Let me start with what is in the table: 8 point defects in crystals that contain carbon and their distance to the site's neighbours and change in volume per atom, each value from a VASP calculation with r2SCAN.

```
crystal    crystal structure                      defect  mean distance to neighbours (Å)  change in volume (%)
TiTaC2                P4/mmm  Zr-doped, cell of 32 atoms                            2.253                   1.2
SiC                rock salt                     3.7% Al                            2.076                   0.2
HfSiC2                P6_3mc                       25% N                            2.017                  -2.7
Si3C                   P-4m2                    16.7% Al                            2.377                  -0.2
Cr2AlC              P6_3/mmc                    12.5% In                            2.781                   1.7
Ga2Mo2C             P6_3/mmc                       25% V                            2.028                  -2.7
Mo3Si5C8                P3m1                     4.17% N                            1.939                  -0.6
Hf2Ta2CN3              P-6m2  Zr-doped, cell of 32 atoms                            2.294                   0.3
```

Broadly, crystals with a larger change in volume per atom also have a larger distance to the site's neighbours, though not every pair follows this. Not every pair fits. With 1.2 %, Zr-doped TiTaC2 has a larger change in volume per atom than Si3C with 16.7% Al (-0.2 %), and still its distance to the site's neighbours of 2.253 Å is smaller than that of Si3C with 16.7% Al, 2.377 Å.